The elastic constant C11 and mean nearest-neighbour distance given here for 18 crystals that contain arsenic were obtained by calculation, with MACE-MPA-0 as the method and MACE 0.3.16 as the code.

```
crystal       structure  C11 (GPa)  mean nearest-neighbour distance (Å)
SrZn2SbAs          P3m1      83.53                               2.7488
InAs        zinc blende      67.76                               2.6827
ScGaInAs3          I4mm     117.14                               2.6696
Sc4AlGaAs6         P3m1      79.00                               2.5831
YGaAs2             P3m1      63.28                               2.5678
CdSnAsP             R3m      83.25                               2.5497
GaInAs2             R3m      89.17                               2.5400
AlGa2SbAs2         P3m1      96.44                               2.5177
Al3SbAs2          I-4m2     111.98                               2.5160
Zr2Fe2AsI           R3m     218.69                               2.5158
VMnAs2            P-3m1      76.52                               2.5008
ZnSnAsP            P3m1     103.16                               2.4948
VMnAsP             P3m1     177.12                               2.3606
GaIn2As2N          P3m1     108.54                               2.3456
KZn4AsO3          P-6m2     128.87                               2.1283
B3SbAsP            P3m1     230.33                               2.0567
Al3Ga2AsN4          R3m     222.82                               1.9934
B5As2P3             R3m     309.36                               1.9889
```

Looking at the mean nearest-neighbour distance column, SrZn2SbAs stands at the top with 2.7488 Å, whereas B5As2P3, at 1.9889 Å, has the smallest mean nearest-neighbour distance of the table. Across the table, crystals with a larger mean nearest-neighbour distance mostly have a lower elastic constant C11, although the link is not strict.

The comparison between ScGaInAs3 and VMnAs2 departs from this pattern, since ScGaInAs3 has the larger mean nearest-neighbour distance, 2.6696 Å against 2.5008 Å, while its elastic constant C11 is higher, 117.14 GPa against 76.52 GPa. The comparison of Zr2Fe2AsI with ZnSnAsP shows that nearly equal mean nearest-neighbour distance (2.5158 Å against 2.4948 Å) can come with a clearly different elastic constant C11 (218.69 GPa against 103.16 GPa).